## Comparison of band gap, density and mean nearest-neighbour distance across crystals of space group R-3 that contain oxygen

Calculations with LDA in CP2K 2026.2 gave the band gap, density and mean nearest-neighbour distance of the 11 crystals of space group R-3 that contain oxygen shown below. The mean atomic mass follows directly from each formula and is not a calculated quantity.

\begin{tabular}{lrrrr}
\hline
crystal & band gap (eV) & density (g/cm³) & mean atomic mass (u) & mean nearest-neighbour distance (Å) \\
\hline
La2ZnNiO6 & 0.98 & 7.46 & 49.8 & 1.98 \\
GaInO3 & 1.71 & 7.02 & 46.5 & 1.98 \\
CdSnO3 & 1.13 & 7.34 & 55.8 & 2.06 \\
CaMgSi2O6 & 5.14 & 3.27 & 21.7 & 1.84 \\
CaCdC2O6 & 3.57 & 3.95 & 27.3 & 1.49 \\
Sc2SnPbO6 & 3.14 & 6.26 & 51.2 & 2.07 \\
Y2SnPbO6 & 3.06 & 6.79 & 60.0 & 2.13 \\
La2SnPbO6 & 2.07 & 7.61 & 70.0 & 2.15 \\
La2TiZnO6 & 3.02 & 6.82 & 48.7 & 2.03 \\
KSbO3 & 2.71 & 4.60 & 41.8 & 2.12 \\
NaBiO3 & 1.20 & 6.66 & 56.0 & 2.14 \\
\hline
\end{tabular}

- The largest band gap in the table belongs to CaMgSi2O6 (5.14 eV), the smallest to La2ZnNiO6 (0.98 eV).
- The density and the band gap broadly move in opposite directions across the table.
- Y2SnPbO6 and KSbO3 depart from this. Y2SnPbO6 has the higher density (6.79 g/cm³ against 4.60 g/cm³), yet its band gap is larger (3.06 eV against 2.71 eV).
- With almost equal densities, 6.79 g/cm³ for Y2SnPbO6 and 6.66 g/cm³ for NaBiO3, the two crystals still differ markedly in band gap: 3.06 eV against 1.20 eV.